**A table of density of states near the Fermi level and Fermi velocity for crystals of space group P6_3/mmc**

Below are the density of states near the Fermi level and Fermi velocity of 10 crystals of space group P6_3/mmc. They come from PBE calculations in GPAW. Mean atomic masses are taken from the formula alone.

| crystal | mean atomic mass (u) | DOS within 0.2 eV of the Fermi level (states/eV per atom) | mean Fermi velocity (×10⁵ m/s) |
|---|---|---|---|
| Ni | 58.7 | 1.8 | 2.104 |
| Ca | 40.1 | 1.3 | 2.976 |
| WP | 107.4 | 1.0 | 3.989 |
| NiSb | 90.2 | 0.7 | 5.332 |
| Re | 186.2 | 0.7 | 5.232 |
| CrSi | 40.0 | 0.6 | 2.193 |
| TlSe | 141.7 | 0.5 | 5.391 |
| NiSi | 43.4 | 0.5 | 6.813 |
| Cu | 63.5 | 0.3 | 9.777 |
| Ag | 107.9 | 0.3 | 13.578 |

The density of states near the Fermi level largely runs against the Fermi velocity. Crystals with a higher Fermi velocity mostly show a lower density of states near the Fermi level. WP and CrSi go against this trend. The Fermi velocity of WP is higher (3.989 ×10⁵ m/s against 2.193 ×10⁵ m/s). Yet its density of states near the Fermi level is higher: 1.0 states/eV per atom against 0.6 states/eV per atom.